This table holds calculated volume per atom and density of states near the Fermi level for 11 crystals of space group Pm that contain platinum. The method is PBEsol, and the program is SIESTA.

| crystal | volume per atom (Å³) | DOS within 0.2 eV of the Fermi level (states/eV per atom) |
|---|---|---|
| Co2NiPtSi4 | 12.5 | 0.275 |
| CoNi2PtSi4 | 12.6 | 0.278 |
| Al4Ni3Pt | 12.6 | 0.353 |
| Ti2Ni3PtSi2 | 12.7 | 0.461 |
| VNi2PtSi4 | 13.6 | 0.512 |
| TaNi2PtSi4 | 14.0 | 0.397 |
| NbNi2PtSi4 | 14.0 | 0.425 |
| Ni3PtGe4 | 14.0 | 0.316 |
| Ti2NiPt3Si2 | 14.4 | 0.638 |
| Hf2VPtSi4 | 15.7 | 0.469 |
| ZrPtSiGe | 17.0 | 0.502 |

- The volume per atom ranges from 12.5 Å³ for Co2NiPtSi4 up to 17.0 Å³ for ZrPtSiGe.
- Crystals with a higher density of states near the Fermi level mostly have a larger volume per atom too.
- Ti2Ni3PtSi2 and Ni3PtGe4 go against this. Ti2Ni3PtSi2 has the higher density of states near the Fermi level, 0.461 states/eV per atom to 0.316 states/eV per atom, while its volume per atom of 12.7 Å³ is smaller than the 14.0 Å³ of Ni3PtGe4.